### Formation energy and mean nearest-neighbour distance of crystals of space group Pm that contain nitrogen

For 9 crystals of space group Pm that contain nitrogen we compute the formation energy and mean nearest-neighbour distance with PBEsol, using the unnamed plane-wave code, and collect the results in the table below.

```
crystal     formation energy (eV/atom)  mean nearest-neighbour distance (Å)
Y2ScGaN4                         -1.30                               2.0658
ZrHfSi4N8                        -1.15                               1.7783
VPbN2F2                          -0.99                               1.9645
TiNb2CN2                         -0.98                               2.0801
V3Al3N8                          -0.88                               1.8020
Al5In3N8                         -0.84                               1.9371
Si2SnN4                          -0.58                               1.7966
Al2Ga4SbN5                       -0.36                               1.9770
SiSn5N8                           0.05                               1.9492
```

For the formation energy, SiSn5N8 marks the upper end of the table at 0.05 eV/atom, and Y2ScGaN4 marks the lower end at -1.30 eV/atom. The data reveal no systematic link between the formation energy and the mean nearest-neighbour distance.